Here are 10 crystals of two elements. The columns show densities of states near the Fermi level. These are calculated values. The method is MS-B86bl, and the program is VASP. The crystal structures were relaxed beforehand with r2SCAN. The atomic mass column needs no calculation. The formula fixes it.

| crystal | DOS within 0.2 eV of the Fermi level (states/eV per atom) | mean atomic mass (u) |
|---|---|---|
| Si7C (C2/m) | 0.4 | 26.1 |
| ZrB2 (P6/mmm) | 0.1 | 37.6 |
| Al3Cu2 (P-3m1) | 0.2 | 41.6 |
| CoSi (CsCl type) | 0.5 | 43.5 |
| CoSi (NiAs type) | 0.5 | 43.5 |
| Cu3Ag (Cu3Au type) | 0.3 | 74.6 |
| Cu3Pb (Pmmn) | 0.3 | 99.5 |
| RuSn2 (I4/mcm) | 0.7 | 112.8 |
| NbIr (P4/mmm) | 0.8 | 142.6 |
| TiAu4 (I4/m) | 0.6 | 167.1 |

- Among these crystals, NbIr has the highest density of states near the Fermi level. ZrB2 has the lowest one.
- Compare the mean atomic mass with the density of states near the Fermi level. Crystals with a higher mean atomic mass mostly have a higher density of states near the Fermi level too. This is a tendency, not a rule.
- An exception is Cu3Pb compared with CoSi (CsCl type). Its mean atomic mass is higher: 99.5 u versus 43.5 u. Its density of states near the Fermi level is lower: 0.3 states/eV per atom versus 0.5 states/eV per atom.
- Averages help here. The 3 crystals that contain copper reach a mean density of states near the Fermi level of 0.3 states/eV per atom. The rest give a mean of 0.5 states/eV per atom.